We look at 7 crystals that contain hafnium in this table. The bulk modulus, Poisson's ratio and Young's modulus were calculated with MACE-MPA-0, using MACE 0.3.16.

| crystal | bulk modulus (GPa) | Poisson's ratio | Young's modulus (GPa) |
|---|---|---|---|
| HfSi2GeO8 (P1) | 203.9 | 0.2845 | 264 |
| Hf2TeN2 (Immm) | 88.8 | 0.3055 | 104 |
| ZrHfTi4N6 (Cm) | 243.9 | 0.2730 | 332 |
| Ba4ZrHfTi2O12 (I4/mmm) | 159.2 | 0.2484 | 240 |
| MgHfFe2Re2 (Pm) | 165.2 | 0.3186 | 180 |
| HfVO4 (I4_1md) | 198.1 | 0.3054 | 231 |
| HfMoGe (I4mm) | 175.5 | 0.3259 | 183 |

Compare the Young's modulus with the bulk modulus. On the whole, a higher Young's modulus comes with a higher bulk modulus. Compare Ba4ZrHfTi2O12 with HfMoGe. The Young's modulus is 240 GPa for Ba4ZrHfTi2O12 and 183 GPa for HfMoGe. By the tendency, you would expect the opposite of what we find: the bulk modulus of Ba4ZrHfTi2O12 is lower, 159.2 GPa against 175.5 GPa. The Young's modulus spans a range from 104 GPa for Hf2TeN2 to 332 GPa for ZrHfTi4N6. Calculations like these do not tell us whether all of these crystals can be made. Some exist only on paper.